Listed below are 12 crystals of space group I-4 with their mean nearest-neighbour distance, band gap and density, all calculated in VASP with r2SCAN.

\begin{tabular}{lrrr}
\hline
crystal & mean nearest-neighbour distance (Å) & band gap (eV) & density (g/cm³) \\
\hline
Sc2CdS4 & 2.46 & 2.71 & 2.9 \\
Na2HgI4 & 2.91 & 2.65 & 4.1 \\
AlGaCdSe4 & 2.44 & 2.16 & 4.8 \\
Al2HgTe4 & 2.67 & 1.53 & 5.5 \\
Hg2GeSe4 & 2.47 & 0.80 & 6.9 \\
CuAuRe2O8 & 1.84 & 0.77 & 8.0 \\
Si9Pb & 2.38 & 0.66 & 3.5 \\
VZnCu2S4 & 2.27 & 0.00 & 4.2 \\
GaInAu2S4 & 2.37 & 0.00 & 6.5 \\
NiCu2SnS4 & 2.28 & 0.00 & 4.7 \\
Si2GeSnN4 & 1.92 & 0.00 & 5.0 \\
InCu2BO4 & 1.71 & 0.00 & 6.1 \\
\hline
\end{tabular}

For the 4 crystals that contain copper, the mean band gap comes to 0.19 eV. For the others it comes to 1.31 eV. Where the band gap is larger, the mean nearest-neighbour distance is usually larger as well. Compared with GaInAu2S4, CuAuRe2O8 has the larger band gap (0.77 eV against 0.00 eV) and still the smaller mean nearest-neighbour distance (1.84 Å against 2.37 Å).